Calculations with PBE in Quantum ESPRESSO gave density of states near the Fermi level, formation energy and Fermi velocity for 10 crystals that contain indium. The results are listed below. The mean atomic mass follows directly from the formula. It was not calculated.

| crystal | mean atomic mass (u) | DOS within 0.2 eV of the Fermi level (states/eV per atom) | formation energy (eV/atom) | mean Fermi velocity (×10⁵ m/s) |
|---|---|---|---|---|
| Al3In (I4/mmm) | 48.94 | 0.419 | 0.1536 | 14.245 |
| ZrInCN (P4/mmm) | 58.02 | 0.207 | -0.1211 | 7.365 |
| LiInAsCl (P-6m2) | 58.03 | 1.128 | -0.4091 | 2.260 |
| Li2InPd (F-43m) | 58.78 | 0.378 | -0.4932 | 8.754 |
| InCuPCl (P-6m2) | 61.20 | 0.569 | 0.0676 | 4.404 |
| InNi (R-3m) | 86.76 | 0.526 | 0.1056 | 5.816 |
| InSe (rock salt) | 96.90 | 0.518 | -0.4376 | 8.093 |
| InCuTe2 (C2/m) | 108.39 | 0.660 | -0.1112 | 5.780 |
| In2Ag (P-3m1) | 112.50 | 0.332 | 0.0103 | 9.817 |
| ZrInNiAu (P4mm) | 115.43 | 0.436 | -0.3426 | 5.430 |

Al3In has the highest formation energy in the table, 0.1536 eV/atom. The lowest formation energy belongs to Li2InPd, with -0.4932 eV/atom. In this table, the formation energy does not follow the Fermi velocity in any clear way.